Here are 9 crystals that contain copper. We calculated their volume per atom and net spin moment per atom with PBE, using SIESTA.

```
crystal        structure  volume per atom (Å³)  net moment per atom (μB)
Cr2CuO4         I4_1/amd                 10.35                      0.00
ZnCuO2              P3m1                 12.05                      0.03
Al3Co2Cu            C2/m                 12.68                      0.19
Cu3Ru              Fm-3m                 12.69                      0.35
CoCu2          CdI2 type                 11.56                      0.52
Cu2Ru       antifluorite                 15.78                      0.56
CoNi2Cu2Rh          Pmm2                 11.87                      0.62
MnCu3Sb2            P4mm                 17.49                      0.65
Co3Ni3Cu2          P-4m2                 11.15                      0.87
```

In this set of crystals, the volume per atom and the net spin moment per atom don't show a clear connection. Compare ZnCuO2 and CoNi2Cu2Rh. The volume per atom is almost the same, 12.05 Å³ and 11.87 Å³. The net spin moment per atom isn't: 0.03 μB against 0.62 μB. With PBE, volumes are usually slightly too large. That makes the densities slightly too low.